Density of states near the Fermi level, maximum atomic spin moment and density across crystals of space group Fmmm

The table lists the density of states near the Fermi level, maximum atomic spin moment and density of 8 crystals of space group Fmmm, calculated with PBEsol in the unnamed code.

\begin{tabular}{lrrr}
\hline
crystal & DOS within 0.2 eV of the Fermi level (states/eV per atom) & max. spin moment of an atom (μB) & density (g/cm³) \\
\hline
FeCoB & 0.816 & 1.740 & 8.161 \\
Fe2Co3Pd3 & 0.829 & 2.902 & 10.172 \\
Fe2Co3Ni3 & 0.836 & 2.654 & 9.111 \\
Fe2Co3Pt3 & 0.857 & 2.867 & 14.375 \\
Al2Co3Au3 & 0.879 & 1.212 & 12.562 \\
Al2Co3Cu3 & 0.891 & 1.042 & 7.752 \\
VMnB & 0.934 & 0.378 & 6.920 \\
Al2Co3Ag3 & 0.966 & 1.234 & 8.567 \\
\hline
\end{tabular}

FeCoB shows the lowest density of states near the Fermi level, 0.816 states/eV per atom, and Al2Co3Ag3 the highest, 0.966 states/eV per atom. Crystals with a larger maximum atomic spin moment mostly have a lower density of states near the Fermi level. Fe2Co3Pt3 breaks the pattern relative to FeCoB. Its maximum atomic spin moment is larger (2.867 μB against 1.740 μB), and still its density of states near the Fermi level is higher (0.857 states/eV per atom against 0.816 states/eV per atom).